Listed are 12 crystals that contain gallium with their elastic constant C13, bulk modulus, minimum direct gap and volume per atom, as calculated in SIESTA with WC.

```
crystal             C13 (GPa)  bulk modulus (GPa)  minimum direct gap (eV)  volume per atom (Å³)
GaCuTe2 (I-42d)            45                55.5                     0.30                27.576
Y2GaN3 (I4/mmm)           106               161.0                     0.68                13.236
GaInP2 (P-4m2)             54                71.8                     0.90                23.113
GaInN2 (P-4m2)            124               149.2                     0.31                13.612
AlGa2Sb3 (I-4m2)           39                52.9                     0.35                29.212
Sc2GaN3 (I4/mmm)          132               206.0                     0.40                10.799
ScGaO3 (R-3c)              99               161.3                     2.97                11.506
AlGa2As3 (I-4m2)           51                70.5                     0.83                23.146
GaCuSe2 (I-42d)            55                66.1                     0.15                22.151
Ga3CuP2Te2 (P-4m2)         52                67.4                     0.26                23.838
Ga3CuP2Se2 (P-4m2)         59                75.8                     0.42                21.334
GaAlSb2 (P3m1)             25                52.8                     0.15                29.382
```

Of the crystals listed, Sc2GaN3 had the highest elastic constant C13, 132 GPa, and GaAlSb2 the lowest elastic constant C13, 25 GPa. On the whole, a larger volume per atom went with a lower elastic constant C13 in this table. The comparison of GaInN2 with ScGaO3 ran the other way. With 13.612 Å³ against 11.506 Å³, GaInN2 had the larger volume per atom, yet its elastic constant C13 of 124 GPa was higher than the 99 GPa of ScGaO3. A mean elastic constant C13 of 121 GPa was found for the 3 crystals that contain nitrogen, and of 53 GPa for the others.